The calculations used PBEsol in GPAW and cover 6 crystals of space group I4/mmm that contain rhenium. For each, the table gives the lattice parameter a and Fermi velocity.

```
crystal  a (Å)  mean Fermi velocity (×10⁵ m/s)
ZnRe2     3.07                           5.164
Re2Si     2.91                           6.476
TaRe2     3.15                           6.386
Re2Pb     2.99                           4.512
AlRe2     2.97                           4.900
ReGe2     3.27                           5.845
```

Of all crystals listed, ReGe2 has the largest lattice parameter a (3.27 Å), while Re2Si has the smallest lattice parameter a (2.91 Å). For these crystals, knowing the lattice parameter a says little about the Fermi velocity.